The following table holds mean nearest-neighbour distance, density and band gap of 12 crystals of space group Cm, as computed with r2SCAN in the unnamed plane-wave code. Mean atomic mass needs no calculation. The formula fixes it.

| crystal | mean nearest-neighbour distance (Å) | mean atomic mass (u) | density (g/cm³) | band gap (eV) |
|---|---|---|---|---|
| B6PN5 | 1.5982 | 14 | 3.4 | 1.657 |
| Ti3NbO8 | 1.8742 | 30 | 4.1 | 0.000 |
| Zn5CuO6 | 1.9612 | 41 | 5.7 | 0.000 |
| Si7Ge3 | 2.3671 | 41 | 3.3 | 0.755 |
| AlGa2In3P6 | 2.4129 | 58 | 4.2 | 1.524 |
| AlIn7N8 | 2.0714 | 59 | 6.6 | 0.451 |
| Ga2AsP | 2.3839 | 61 | 4.7 | 1.603 |
| VMoGe3As | 2.6190 | 73 | 8.2 | 0.000 |
| SiGe9Sn2 | 2.4633 | 77 | 5.2 | 0.000 |
| Al5In3Sb4As4 | 2.5513 | 79 | 4.6 | 0.419 |
| In4As2PN | 2.3851 | 82 | 5.6 | 0.000 |
| GeSn3Pb4 | 2.8119 | 157 | 7.1 | 0.000 |

We see a general tendency for a higher mean atomic mass to go with a larger mean nearest-neighbour distance. Not every pair follows the pattern. For In4As2PN and VMoGe3As, the mean atomic masses are 82 u and 73 u, so In4As2PN has the higher mean atomic mass, yet the mean nearest-neighbour distances are 2.3851 Å and 2.6190 Å, and the mean nearest-neighbour distance of In4As2PN is the smaller one.

Likewise, the comparison of Ga2AsP with AlGa2In3P6 runs against the tendency. Ga2AsP has the higher mean atomic mass, 61 u compared with 58 u, but its mean nearest-neighbour distance of 2.3839 Å is smaller than the 2.4129 Å we compute for AlGa2In3P6. The mean nearest-neighbour distance is largest for GeSn3Pb4 (2.8119 Å) and smallest for B6PN5 (1.5982 Å).